**Crystals that contain iridium: density and volume per atom**

Calculations with PET-OMat-S in UPET supplied the density and volume per atom shown for the 12 crystals that contain iridium in this table. The column of mean atomic masses is derived from the formulas and is independent of the calculations.

```
crystal            structure  density (g/cm³)  mean atomic mass (u)  volume per atom (Å³)
Mg3Ir               P6_3/mmc             5.86                 66.28                 18.79
CoIrRu2Si8               R3m             6.36                 56.50                 14.75
SrIrO3      cubic perovskite             8.46                 65.57                 12.87
Ti4FeCuIr2              R-3m             9.94                 86.91                 14.52
AlIr               NiAs type            11.38                109.60                 15.99
Co9RhIr2               P-62m            11.74                 84.81                 11.99
Co7Ir3                  P3m1            13.41                 98.92                 12.25
PtIrGe2               Pmn2_1            13.51                133.14                 16.37
NiIrRu2                 P2/m            14.07                113.26                 13.36
Co2Ir                   C2/c            14.17                103.36                 12.12
AgIr3             Cu3Au type            18.74                171.13                 15.16
Ni2Pt3Ir5                 Cm            19.44                166.37                 14.21
```

The highest density in the set belongs to Ni2Pt3Ir5 (19.44 g/cm³), and the lowest belongs to Mg3Ir (5.86 g/cm³). There is a broad tendency for the density to follow the mean atomic mass, so that a higher mean atomic mass mostly comes with a higher density. Compare AlIr with Co7Ir3. The former has the higher mean atomic mass, 109.60 u against 98.92 u, but its density is lower, 11.38 g/cm³ against 13.41 g/cm³. The atoms of AlIr are heavier than those of Co7Ir3, yet AlIr is less dense. The explanation is the volume per atom, which is 15.99 Å³ for AlIr and only 12.25 Å³ for Co7Ir3. Another departure from the trend appears with PtIrGe2 and Co2Ir. Although the mean atomic mass of PtIrGe2 is higher (133.14 u compared with 103.36 u for Co2Ir), its density (13.51 g/cm³) is lower than that of Co2Ir (14.17 g/cm³). Although the atoms of PtIrGe2 are heavier, it is the less dense of the two because they take up more room, with a volume per atom of 16.37 Å³ against 12.12 Å³ for Co2Ir.